**Calculated elastic constant C44 and mean nearest-neighbour distance of crystals of space group Im-3m**

For 10 crystals of space group Im-3m, we calculated the elastic constant C44 and mean nearest-neighbour distance with PET-OMat-S as implemented in UPET.

```
crystal   C44 (GPa)  mean nearest-neighbour distance (Å)
Y3Mg4Sc       41.70                               3.2492
Y3ScAu4       32.50                               3.0811
Y3ScRh4       39.24                               2.9317
NbAu7         32.10                               2.8659
Au7W          40.45                               2.8495
Ti5W3         35.06                               2.7648
Fe4Co3Pt     117.11                               2.5188
Fe4Co3Pd     112.90                               2.5142
NiAu4         50.15                               2.5088
Fe4Co3Ni     117.28                               2.4611
```

The elastic constant C44 mostly decreases as the mean nearest-neighbour distance increases, so a larger mean nearest-neighbour distance usually means a lower elastic constant C44. A departure from this pattern appears for Y3Mg4Sc and NbAu7. The mean nearest-neighbour distance is larger for Y3Mg4Sc (3.2492 Å) than for NbAu7 (2.8659 Å), yet the elastic constant C44 is higher for Y3Mg4Sc (41.70 GPa) than for NbAu7 (32.10 GPa).